The following table collects band gaps for 9 crystals of space group Pm. These are calculated values, obtained with HSEsol using VASP. These calculations start from structures that had been relaxed with PBE, not with the method used for the values themselves. We should keep in mind that the mean atomic mass is taken from the formula. It is not a calculated result.

| crystal | band gap (eV) | mean atomic mass (u) |
|---|---|---|
| Si3Ge3N8 | 4.587 | 29.59 |
| MnZnCo2F8 | 4.186 | 32.51 |
| ScAlGa2N4 | 3.765 | 33.43 |
| Hf3Si3N8 | 3.338 | 52.27 |
| Ti3Si3N8 | 2.760 | 24.28 |
| HfGe5N8 | 2.727 | 46.69 |
| TaVO5 | 1.706 | 44.56 |
| Zn3Be2Te3SeS | 1.458 | 70.80 |
| HfSiC2 | 1.000 | 57.65 |

The band gap ranges from 1.000 eV for HfSiC2 to 4.587 eV for Si3Ge3N8. If we compare the band gap with the mean atomic mass, we see a general tendency for a larger band gap to come with a lower mean atomic mass.

The tendency is not without exceptions. Compare MnZnCo2F8 with Ti3Si3N8: the band gap of MnZnCo2F8, 4.186 eV, is larger than the 2.760 eV of Ti3Si3N8, and yet the mean atomic mass of MnZnCo2F8, 32.51 u, is higher than that of Ti3Si3N8, 24.28 u. The 5 crystals that contain nitrogen have a mean band gap of 3.435 eV, while the others average 2.087 eV.